## Crystals of space group R-3: calculated band gaps

The table below collects the calculated band gaps of 14 crystals of space group R-3, obtained with PBEsol in VASP. All structures had first been relaxed with PBE. Mean atomic masses are taken from the formula rather than from the calculations.

```
crystal    mean atomic mass (u)  band gap (eV)
Li2TaVO6                     34           1.36
Y6MoO12                      43           2.33
MgFeO3                       26           0.00
La2ZrPbO6                    67           2.53
LiBiO3                       53           1.11
La2TiPbO6                    63           2.12
Li2TaPO6                     32           3.48
BaTiF6                       37           4.80
La2ScAlO6                    45           4.31
La2HfPbO6                    76           2.49
NbBiH2O6                     40           0.82
CdSnO3                       56           0.87
InCuC2O6                     30           0.23
LiNbO3                       30           3.85
```

The band gap ranges from 0.00 eV for MgFeO3 to 4.80 eV for BaTiF6. In this table the mean atomic mass and the band gap show no clear relation. In the series La2TiPbO6 2.12 eV, La2ZrPbO6 2.53 eV, La2HfPbO6 2.49 eV, the band gap follows no steady direction.

Band gaps calculated with PBEsol are usually smaller than measured ones.